We calculated the density and mean nearest-neighbour distance of 13 crystals of three elements with r2SCAN, using the unnamed plane-wave code. The values are collected below. The mean atomic mass is not a calculated result. It follows from the formula.

\begin{tabular}{lrrr}
\hline
crystal & density (g/cm³) & mean nearest-neighbour distance (Å) & mean atomic mass (u) \\
\hline
Cr3MoO12 (Pmm2) & 3.382 & 1.68 & 27.7 \\
NbSi6C7 (R3m) & 3.763 & 1.90 & 24.7 \\
GaSb4As5 (Cm) & 4.762 & 2.53 & 93.1 \\
Al6Ni3Ag (P-3m1) & 5.110 & 2.47 & 44.6 \\
Zr3TiN4 (P4/mmm) & 6.805 & 2.20 & 47.2 \\
Cu3Ag3Sn2 (Pmm2) & 9.426 & 2.75 & 94.0 \\
Al2CoIr (Heusler) & 10.155 & 2.53 & 76.3 \\
Hf3Ni4Si (Pm) & 11.179 & 2.48 & 99.8 \\
HfZnPd6 (P4/mmm) & 12.050 & 2.75 & 110.3 \\
Al2W3Mo3 (R32) & 12.172 & 2.55 & 111.7 \\
WMoN2 (R3) & 12.772 & 2.17 & 77.0 \\
TaRu2Sn (Heusler) & 13.044 & 2.75 & 125.4 \\
Ta2CN (Cm) & 14.512 & 2.23 & 97.0 \\
\hline
\end{tabular}

There is a general tendency for the mean nearest-neighbour distance to be larger in crystals where the mean atomic mass is higher. Compare Ta2CN and Al2CoIr: the mean atomic mass of Ta2CN is higher (97.0 u against 76.3 u), while its mean nearest-neighbour distance of 2.23 Å is smaller than the 2.53 Å of Al2CoIr.